### Calculated energy above the bulk and minimum direct gap of single layers

Collected here are the energy above the bulk and minimum direct gap of 6 single layers. None of the values is taken from experiment, since each was obtained in a PBE+D3(BJ) calculation with GPAW.

| crystal | energy above the bulk (J/m²) | minimum direct gap (eV) |
|---|---|---|
| Mo3Te2S4 | 0.61 | 1.57 |
| SbAsTeSe2 | 0.45 | 0.91 |
| Mo2TeSe3 | 0.57 | 1.38 |
| HfS3 | 0.40 | 1.14 |
| SiP2 | 0.44 | 1.30 |
| In2Sb2Te3Se3 | 0.42 | 0.85 |

A general tendency emerges from the data, in that a higher energy above the bulk is usually found in crystals with a larger minimum direct gap. One pair that departs from this trend is HfS3 and SbAsTeSe2. Although the minimum direct gap of HfS3 is larger (1.14 eV compared with 0.91 eV), its energy above the bulk of 0.40 J/m² is lower than the 0.45 J/m² found for SbAsTeSe2. The calculated energy above the bulk reaches its largest value for Mo3Te2S4, namely 0.61 J/m², and its smallest for HfS3, namely 0.40 J/m².